Crystals that contain arsenic: density of states near the Fermi level and Fermi velocity

For 11 crystals that contain arsenic we compute the density of states near the Fermi level and Fermi velocity with PBE, using FLEUR, and collect the results in the table below. The geometries rest on PBEsol, with which we relax each crystal before the calculations reported here. The mean atomic mass does not come from the calculations. It follows directly from the formula.

| crystal | structure | DOS within 0.2 eV of the Fermi level (states/eV per atom) | mean Fermi velocity (×10⁵ m/s) | mean atomic mass (u) |
|---|---|---|---|---|
| Fe2AsBr | P-6m2 | 0.9 | 2.143 | 66.63 |
| TaAs | zinc blende | 1.1 | 2.737 | 127.94 |
| In2AsN | P3m1 | 0.2 | 3.935 | 79.64 |
| Al2AsN | P-4m2 | 0.2 | 5.181 | 35.72 |
| MnPtAs | half-Heusler | 0.3 | 6.396 | 108.31 |
| Al2AsP | R-3m | 0.3 | 7.143 | 39.96 |
| AlAs | rock salt | 0.4 | 7.415 | 50.95 |
| InAs | rock salt | 0.6 | 8.305 | 94.87 |
| GaAs | NiAs type | 0.4 | 8.410 | 72.32 |
| GaAs | rock salt | 0.6 | 9.406 | 72.32 |
| BAs | rock salt | 0.4 | 12.154 | 42.87 |

Across the table, the mean atomic mass and the Fermi velocity vary without a recognizable pattern.